**Longitudinal speed of sound, elastic constant C13 and maximum zone-centre phonon frequency without LO shift across a set of crystals that contain aluminium**

Using SevenNet 0.13.0 at the SevenNet-l3i5 level, we computed the longitudinal speed of sound, elastic constant C13 and maximum zone-centre phonon frequency without LO shift of 16 crystals that contain aluminium. The table collects these results.

\begin{tabular}{lrrrr}
\hline
crystal & structure & longitudinal speed of sound (km/s) & C13 (GPa) & max. phonon at Γ, no LO shift (cm⁻¹) \\
\hline
TiAl3O6 & R3 & 9.54 & 129.8 & 670.9 \\
VAlSi2S2 & P4mm & 6.09 & 42.9 & 409.4 \\
ScAlCdTe4 & I-4 & 2.79 & 17.2 & 299.2 \\
Zr10AlIn6Sn & P-31m & 4.28 & 67.3 & 272.0 \\
SrAl2GaAs & P3m1 & 4.18 & 37.6 & 277.3 \\
ZnAlFe2Co4 & P4/nmm & 5.56 & 162.0 & 320.1 \\
AlInS3 & R32 & 5.57 & 53.2 & 346.9 \\
ScAlO3 & R3 & 8.64 & 65.1 & 676.8 \\
Al2GaInS6 & R3 & 5.84 & 52.9 & 358.8 \\
ScAl2Ga2N5 & R3m & 7.80 & 86.9 & 758.2 \\
AlFe3O6 & R3 & 7.10 & 56.1 & 638.2 \\
LaAl2B & P6\_222 & 4.56 & 52.6 & 655.2 \\
Sc3AlCd2O8 & R-3m & 6.71 & 88.4 & 628.3 \\
Al2Ni9Ge & P-3m1 & 6.09 & 124.8 & 312.2 \\
Nb2AlCN2 & I4mm & 7.97 & 199.5 & 650.4 \\
AlInO3 & R32 & 7.21 & 111.8 & 672.1 \\
\hline
\end{tabular}

Crystals with a higher longitudinal speed of sound mostly have a higher maximum zone-centre phonon frequency without LO shift as well, although this is a tendency rather than a strict rule. Compare Al2Ni9Ge with LaAl2B. Although Al2Ni9Ge has the higher longitudinal speed of sound of the two (6.09 km/s against 4.56 km/s), its maximum zone-centre phonon frequency without LO shift of 312.2 cm⁻¹ is lower than the 655.2 cm⁻¹ of LaAl2B. Split the table into the 5 crystals that contain oxygen and the rest. The mean maximum zone-centre phonon frequency without LO shift is 657.3 cm⁻¹ in the first group and 423.6 cm⁻¹ in the second.

These results do not establish that each crystal can be made. Some of the structures here exist only on paper.